### Maximum zone-centre phonon frequency without LO shift, elastic constant C44 and elastic constant C11 in crystals that contain titanium

Here we compare maximum zone-centre phonon frequency without LO shift, elastic constant C44 and elastic constant C11 for 9 crystals that contain titanium. The values come from calculations with MACE-MPA-0, run in MACE 0.3.16.

```
crystal,structure,"max. phonon at Γ, no LO shift (cm⁻¹)",C44 (GPa),C11 (GPa)
Ti3Ni3Si2Ge,P-6,379.76,119.62,238.63
GdTiSO2,P4/mmm,448.87,14.92,273.74
PbTiO3,cubic perovskite,458.28,94.11,285.61
TiInO3,cubic perovskite,465.25,71.45,304.57
TiNb4N5,I4/mmm,546.28,71.77,424.93
La2Ti2SO5,P4/mmm,572.85,10.04,289.84
TiNb3SiC3,P3m1,641.28,144.94,391.94
Mg2ZrTiO6,R3,666.48,68.58,282.47
Sr3TiO5,I4/mcm,757.14,36.05,115.12
```

At the top of the range is Sr3TiO5, with the highest maximum zone-centre phonon frequency without LO shift: 757.14 cm⁻¹. At the bottom is Ti3Ni3Si2Ge, with 379.76 cm⁻¹. No clear link between elastic constant C44 and maximum zone-centre phonon frequency without LO shift appears here.